Table of transverse speed of sound, Young's modulus and longitudinal speed of sound for crystals that contain strontium

The table covers 10 crystals that contain strontium. For each one it lists the transverse speed of sound, Young's modulus and longitudinal speed of sound, as calculated in MACE with MACE-MPA-0.

\begin{tabular}{lrrr}
\hline
crystal & transverse speed of sound (km/s) & Young's modulus (GPa) & longitudinal speed of sound (km/s) \\
\hline
Sr2TaAlO6 (P4/mmm) & 4.0 & 249.74 & 6.795 \\
SrHfO3 (P4/mbm) & 3.6 & 241.67 & 6.165 \\
Sr2AlO4 (I4/mmm) & 3.3 & 133.38 & 6.010 \\
SrTi2SnO6 (Fm-3m) & 4.2 & 246.52 & 7.613 \\
Sr2FeBiO6 (Fm-3m) & 3.3 & 178.89 & 6.087 \\
BaSr2O3 (Cmcm) & 2.6 & 92.05 & 4.737 \\
BaSrAu4O8 (I-4) & 2.0 & 93.18 & 3.840 \\
BaSrSb4O12 (P2/m) & 2.9 & 113.38 & 5.220 \\
Sr2TiRuO6 (P4/mbm) & 3.4 & 174.56 & 6.638 \\
SrSc2HfO6 (Pmc2\_1) & 3.4 & 185.07 & 6.448 \\
\hline
\end{tabular}

If we sort the table by Young's modulus, Sr2TaAlO6 comes out on top with 249.74 GPa and BaSr2O3 at the bottom with 92.05 GPa. A higher transverse speed of sound usually goes with a higher Young's modulus in this table. This is a tendency, and it has exceptions. A counterexample is SrTi2SnO6, which has a higher transverse speed of sound than Sr2TaAlO6 (4.2 km/s against 4.0 km/s) and still a Young's modulus that is lower (246.52 GPa against 249.74 GPa).